## Computed Young's modulus, density and minimum optical phonon frequency for crystals of three elements

The following table gives calculated values of Young's modulus, density and minimum optical phonon frequency for 11 crystals of three elements. The calculations were carried out in UPET 0.3.1 at the PET-OMAD-S level.

| crystal | Young's modulus (GPa) | density (g/cm³) | min. optical phonon at Γ (cm⁻¹) |
|---|---|---|---|
| W3Mo5N8 (P-6m2) | 467 | 12.0 | 59 |
| Mo6BC3 (Amm2) | 308 | 9.5 | 111 |
| MgZnO2 (R-3m) | 224 | 5.3 | 174 |
| ZrHfIn (Ima2) | 137 | 9.7 | 55 |
| Ti2TaMo3 (Cmmm) | 131 | 9.9 | 57 |
| TiPdSi2 (Pmc2_1) | 125 | 6.0 | 92 |
| TiAl2Ru (F-43m) | 122 | 5.9 | 163 |
| Si2Ge3Sn (Imm2) | 87 | 4.7 | 61 |
| Mg7Te6Se (R-3m) | 77 | 4.8 | 34 |
| CsInS2 (R-3m) | 54 | 4.9 | 55 |
| RbCdCl3 (cubic perovskite) | 40 | 3.6 | 36 |

The density and the Young's modulus broadly rise together: crystals whose density is higher usually also have a higher Young's modulus. One pair that departs from this trend is Ti2TaMo3 and Mo6BC3. Although the density of Ti2TaMo3 is higher (9.9 g/cm³ compared with 9.5 g/cm³), its Young's modulus of 131 GPa is lower than the 308 GPa found for Mo6BC3. A second departure from this tendency appears for TiPdSi2 and MgZnO2: although TiPdSi2 has the higher density (6.0 g/cm³ against 5.3 g/cm³), its Young's modulus of 125 GPa is lower than the 224 GPa found for MgZnO2.